# Sheets that contain sulfur: net spin moment per atom and density of states near the Fermi level

Here the net spin moment per atom and density of states near the Fermi level of 8 sheets that contain sulfur are shown. Each value was calculated in the unnamed plane-wave code, with PBE+D3(BJ) as the method.

```
crystal	form	net moment per atom (μB)	DOS within 0.2 eV of the Fermi level (states/eV per atom)
V4Te6SeS	single layer	0.17	0.635
Cr2MoS6	single layer	0.14	0.570
VSnSeS3	single layer	0.14	0.479
NbVSnS6	single layer	0.13	0.406
TiVSnS6	single layer	0.10	0.380
VSnS4	2 layers	0.12	0.373
MnS2	parallel, S over S	0.96	0.328
NiPS3	2 layers	0.39	0.249
```

No clear relation between density of states near the Fermi level and net spin moment per atom can be seen in this table.